Computed effective hole mass and mean nearest-neighbour distance of sheets that contain tin

This table covers 9 sheets that contain tin. The effective hole mass and mean nearest-neighbour distance shown for each were calculated with r2SCAN+D3(BJ), with VASP as the code.

```
crystal            form  hole mass (mₑ)  mean nearest-neighbour distance (Å)
ZnSn3O4    single layer            4.99                                2.083
PtSnSe2S2  single layer            0.52                                2.465
PtSnS4         2 layers            0.45                                2.422
SnSeS          5 layers            0.43                                2.624
Sn2Se3S        3 layers            0.39                                2.649
Sn3Se2S4       2 layers            0.38                                2.594
SnSe2          2 layers            0.34                                2.712
GeSn2Se6       2 layers            0.34                                2.630
TiSn2S6        2 layers            0.34                                2.497
```

The largest mean nearest-neighbour distance in the table belongs to SnSe2 (2.712 Å), and the smallest to ZnSn3O4 (2.083 Å). The mean nearest-neighbour distance and the effective hole mass mostly move in opposite directions here. A crystal with a larger mean nearest-neighbour distance usually has a smaller effective hole mass. For Sn2Se3S against TiSn2S6 it works the other way: the larger mean nearest-neighbour distance belongs to Sn2Se3S (2.649 Å against 2.497 Å), but the effective hole mass of Sn2Se3S is larger (0.39 mₑ against 0.34 mₑ).